## Calculated formation energies of crystals of space group Cm that contain sulfur

The formation energies given here for 10 crystals of space group Cm that contain sulfur were calculated, with PBE+D3(BJ) as the method and GPAW 26.7.0 as the code. Unlike the other columns, the mean atomic mass is simply worked out from the formula.

```
crystal        mean atomic mass (u)  formation energy (eV/atom)
HfTiSe2S2                      74.7                      -1.379
Zr2Se3S                        75.2                      -1.437
TiSn2Se5S                      79.1                      -0.597
MoSnSe3S                       80.6                      -0.316
Sn3TeSe3S2                     87.2                      -0.368
Sn2TeSe2S                      92.5                      -0.318
BiSb3TeSe2S3                   95.6                      -0.280
BiSb3Te2Se2S2                 105.2                      -0.239
Bi2Sb2TeSe3S2                 109.0                      -0.338
Bi2Sb2TeSe4S                  113.7                      -0.315
```

The formation energy and the mean atomic mass broadly follow each other in this table: where one is higher, the other is mostly higher. Against the tendency, the mean atomic mass of MoSnSe3S is lower than that of Bi2Sb2TeSe3S2 (80.6 u against 109.0 u), even though MoSnSe3S has the higher formation energy (-0.316 eV/atom against -0.338 eV/atom). The 6 crystals that contain tellurium have a mean formation energy of -0.310 eV/atom, the others one of -0.932 eV/atom. The highest formation energy belongs to BiSb3Te2Se2S2, at -0.239 eV/atom. The lowest belongs to Zr2Se3S, at -1.437 eV/atom. With -0.318 eV/atom and -0.315 eV/atom, Sn2TeSe2S and Bi2Sb2TeSe4S are nearly equal in formation energy, yet the mean atomic mass is 92.5 u for Sn2TeSe2S and 113.7 u for Bi2Sb2TeSe4S.